I calculated the distance to the site's neighbours and change in volume per atom of 10 point defects in crystals that contain tellurium with PBE+D3(BJ) in GPAW and list the results in the table below.

| crystal | crystal structure | defect | mean distance to neighbours (Å) | change in volume (%) |
|---|---|---|---|---|
| Ga2TeSe | P-6m2 | 25% As | 2.47 | −1.44 |
| Nb4TeSe7 | P3m1 | Sc-doped, cell of 36 atoms | 2.68 | 1.09 |
| Bi2Te2Se | P2/m | 12.5% I | 3.33 | 1.49 |
| Ga6In2TeSe7 | P3m1 | 16.7% Sn | 2.85 | 1.27 |
| Mo4TeS7 | Pm | 25% Fe | 2.40 | −2.08 |
| ZrTeSe | P-6m2 | 25% As | 2.59 | −3.47 |
| Te | P3_221 | P-doped, cell of 27 atoms | 2.62 | −1.92 |
| Ga8Te2Se5S | P3m1 | 25% Br | 2.79 | −1.32 |
| GaIn3TeSe3 | P3m1 | Hg-doped, cell of 32 atoms | 2.83 | −1.09 |
| Hf2TeSe2S | P3m1 | Br-doped, +1.2% biaxial strain in the (0001) plane, cell of 24 atoms | 2.81 | 0.96 |

I find the largest distance to the site's neighbours for Bi2Te2Se with 12.5% I and the smallest for Mo4TeS7 with 25% Fe, at 3.33 Å and 2.40 Å respectively. Crystals with a larger distance to the site's neighbours tend to have a larger change in volume per atom as well. An exception: Hg-doped GaIn3TeSe3 has a larger distance to the site's neighbours than Sc-doped Nb4TeSe7 (2.83 Å against 2.68 Å), yet its change in volume per atom of −1.09 % is smaller than the 1.09 % of Sc-doped Nb4TeSe7.